### Table of band gap, volume per atom and isotopically pure lattice thermal conductivity at 300 K for crystals that contain sulfur

The following band gap, volume per atom and isotopically pure lattice thermal conductivity at 300 K of 12 crystals that contain sulfur were calculated with the unnamed code at the PBEsol level.

| crystal | structure | band gap (eV) | volume per atom (Å³) | lattice thermal conductivity at 300 K, single isotopes (W/(m K)) |
|---|---|---|---|---|
| Zn4S3O | P6_3mc | 1.4 | 17.095 | 22 |
| Zn4SeS3 | Pmm2 | 1.7 | 19.954 | 21 |
| Zn2GaCuS4 | I-42m | 1.3 | 18.730 | 20 |
| Zn8SO7 | P3m1 | 0.6 | 12.547 | 20 |
| Zn2SO | Pmc2_1 | 1.0 | 15.119 | 19 |
| Mg3Zn3Se2S4 | P3m1 | 1.7 | 21.951 | 10 |
| Zn5CdSe2S4 | P3m1 | 1.3 | 21.096 | 9 |
| ZnCd3S4 | P3m1 | 1.2 | 23.290 | 9 |
| AlCuSeS | I2_12_12_1 | 1.3 | 19.588 | 6 |
| ZrS2 | Fd-3m | 0.3 | 22.738 | 5 |
| HfS2 | Fd-3m | 0.4 | 22.182 | 5 |
| Pb3SeS2 | P-3m1 | 0.2 | 26.580 | 2 |

Where the volume per atom is larger, the isotopically pure lattice thermal conductivity at 300 K is mostly lower. The tendency does not hold for Zn4SeS3 and Zn2SO. With a larger volume per atom (19.954 Å³ against 15.119 Å³), Zn4SeS3 still has a higher isotopically pure lattice thermal conductivity at 300 K (21 W/(m K) against 19 W/(m K)).

With volumes per atom of 19.954 Å³ and 19.588 Å³, Zn4SeS3 and AlCuSeS are almost alike in volume per atom, yet their isotopically pure lattice thermal conductivities at 300 K differ clearly: 21 W/(m K) against 6 W/(m K). For the 8 crystals that contain zinc, the mean isotopically pure lattice thermal conductivity at 300 K comes to 16 W/(m K), while the other crystals give 4 W/(m K).